We calculated the change in volume per atom and density of states near the Fermi level of 10 point defects in crystals that contain hafnium. The calculations used r2SCAN+D3(BJ) and were run in the unnamed code.

| crystal | crystal structure | defect | change in volume (%) | DOS within 0.4 eV of the Fermi level (states/eV per atom) |
|---|---|---|---|---|
| HfTiN2 | C2 | 11.1% Bi | 2.5 | 0.40 |
| Hf2Ti3CN4 | R-3m | 25% B | 3.7 | 0.34 |
| Hf3WSe8 | Pmm2 | P-doped, cell of 24 atoms | -1.5 | 0.36 |
| Hf3W3Sb2 | R32 | 25% Ge | -1.6 | 0.54 |
| Hf2TiTaSe8 | C2/m | Sb-doped, cell of 36 atoms | 0.7 | 0.33 |
| ZrHfTe2Se2 | P3m1 | As-doped, cell of 24 atoms | -1.1 | 0.19 |
| Hf3Te2 | I4/mmm | 6.67% Ti | -0.8 | 0.55 |
| Hf3Te2S4 | P3m1 | Ta-doped, cell of 36 atoms | -1.3 | 0.27 |
| Hf2TeSeS2 | P3m1 | Y-doped, cell of 24 atoms | 0.5 | 0.21 |
| Hf2TiC3 | I4/mmm | B-doped, cell of 30 atoms | 0.7 | 0.16 |

Here the density of states near the Fermi level and the change in volume per atom seem unrelated. Neither tracks the other in a clear way. Of the crystals in the table, 4 contain titanium. They average 1.9 % in change in volume per atom. The remaining crystals average -1.0 %. At the top of the range in change in volume per atom is Hf2Ti3CN4 with 25% B, with 3.7 %. At the bottom is Hf3W3Sb2 with 25% Ge, with -1.6 %.